Density, mean nearest-neighbour distance and formation energy of crystals that contain lead

Here we have 17 crystals that contain lead, and the table gives their density, mean nearest-neighbour distance and formation energy as we calculate them with PBE in VASP 6.6.1.

| crystal | structure | density (g/cm³) | mean nearest-neighbour distance (Å) | formation energy (eV/atom) |
|---|---|---|---|---|
| CeAl2PbO6 | R32 | 7.4 | 2.0181 | -2.6390 |
| ScTaPb2O6 | Amm2 | 8.6 | 2.0568 | -2.3659 |
| HfSnPb2O6 | P4/mmm | 9.5 | 2.2327 | -1.9630 |
| TaPb2SbO6 | Fm-3m | 8.8 | 2.2227 | -1.6378 |
| Pb2SeS | R-3m | 7.6 | 3.0369 | -0.5544 |
| Sn4Pb2Se5S | Cm | 6.4 | 2.9127 | -0.4706 |
| HgPb3Te4 | R-3m | 8.2 | 3.2151 | -0.2898 |
| HgPb5Te6 | P-6m2 | 6.5 | 3.1514 | -0.2693 |
| PbBi2Te4 | I-4m2 | 7.2 | 3.1534 | -0.1651 |
| BaCaAl4Si2Pb2 | P3m1 | 4.8 | 2.7306 | -0.1443 |
| MgPb | Pmma | 7.2 | 3.2550 | -0.0355 |
| AgAuPb6 | R-3m | 11.1 | 3.1895 | 0.0747 |
| Fe3SnPb | R-3m | 9.6 | 2.6240 | 0.1397 |
| GeSnPb14 | Amm2 | 7.6 | 2.9487 | 0.2397 |
| Si4PbC5 | P3m1 | 5.3 | 1.9151 | 0.2497 |
| Si3Pb | Fmm2 | 4.6 | 2.4454 | 0.3489 |
| SiPb | wurtzite | 6.3 | 2.7140 | 0.4663 |

Formation energy goes up and down with no clear relation to mean nearest-neighbour distance in these crystals. The mean nearest-neighbour distance runs from 1.9151 Å for Si4PbC5 up to 3.2550 Å for MgPb.